## Computed mean nearest-neighbour distance and band gap for crystals that contain oxygen

We collect here the mean nearest-neighbour distance and band gap of 9 crystals that contain oxygen. PBE calculations in CP2K 2026.2 provide every value.

| crystal | mean nearest-neighbour distance (Å) | band gap (eV) |
|---|---|---|
| WMoO5 (Amm2) | 1.90 | 0.0 |
| Ca2TiTaO6 (P4/mmm) | 2.11 | 0.0 |
| In2O3 (P-42_1c) | 2.11 | 0.7 |
| SrCaTi2O6 (Fm-3m) | 2.12 | 1.8 |
| BaZrHfSnO6 (R3m) | 2.17 | 3.2 |
| TaSO (Cmmm) | 2.18 | 0.0 |
| BaSr3Sn4O12 (Im-3m) | 2.25 | 0.3 |
| NaBiO2 (C2/c) | 2.27 | 1.0 |
| Ba3Sr3Pb2O2 (P-4m2) | 2.91 | 0.0 |

BaZrHfSnO6 and TaSO have nearly the same mean nearest-neighbour distance, 2.17 Å and 2.18 Å, but their band gap differs clearly: 3.2 eV against 0.0 eV. The band gap varies from crystal to crystal without any evident link to the mean nearest-neighbour distance. Calculations of this kind do not show whether all of these crystals can be made, and some of them exist only on paper.